The table lists lattice parameter a and formation energy for 15 crystals of space group R3 that contain oxygen, calculated with SevenNet-0 in SevenNet 0.13.0.

```
crystal         a (Å)  formation energy (eV/atom)
ZnCdSiGeO6       5.01                     -1.7857
Cu2GeSnO6        5.25                     -1.1234
LaYSc2O6         5.84                     -3.4320
MgCdSiGeO6       5.13                     -1.9653
NaTa2Ag3Sb2O12   5.57                     -1.6505
ZnCuPb2O6        5.49                     -0.8785
YIn3O6           5.64                     -2.0782
Li4TaNb2BiO12    5.25                     -2.2351
NaNb2HO6         5.36                     -2.0796
Li7ZrO6          5.67                     -2.0953
AlRuBi2O6        5.57                     -1.4990
LiTaNbHO6        4.89                     -2.2342
Sc2Al3GaIn2O12   5.18                     -2.6139
HfZn2GeO6        5.20                     -2.0971
ZnCdSn2O6        5.48                     -1.5029
```

The table shows no clear relation between lattice parameter a and formation energy.